The minimum direct gaps of 10 crystals of space group P4/mmm that contain nitrogen appear in the table that follows. They come from calculations with HSE06, carried out in VASP. The crystal structures had been relaxed beforehand with PBEsol. The mean atomic mass is not a result of the calculations. It follows directly from the chemical formula.

<table>
<tr><th>crystal</th><th>mean atomic mass (u)</th><th>minimum direct gap (eV)</th></tr>
<tr><td>Sc2AlInN4</td><td>36</td><td>2.0</td></tr>
<tr><td>Sc2AlGaN4</td><td>30</td><td>1.9</td></tr>
<tr><td>ScAlN2</td><td>25</td><td>1.8</td></tr>
<tr><td>Lu3InN4</td><td>87</td><td>1.5</td></tr>
<tr><td>ScGaN2</td><td>36</td><td>1.5</td></tr>
<tr><td>Sc3InN4</td><td>38</td><td>1.3</td></tr>
<tr><td>Sc3GaN4</td><td>33</td><td>1.2</td></tr>
<tr><td>YSc2AlN4</td><td>33</td><td>1.2</td></tr>
<tr><td>Sc5GaN6</td><td>32</td><td>1.1</td></tr>
<tr><td>YScN2</td><td>40</td><td>1.0</td></tr>
</table>

Knowing the mean atomic mass of a crystal in this table tells us little about its minimum direct gap. If we group together the 4 crystals that contain aluminium, their minimum direct gaps average 1.7 eV. The other crystals average 1.3 eV.

Whether all of these crystals can actually be made is not something these calculations reveal, and some have so far existed only on paper.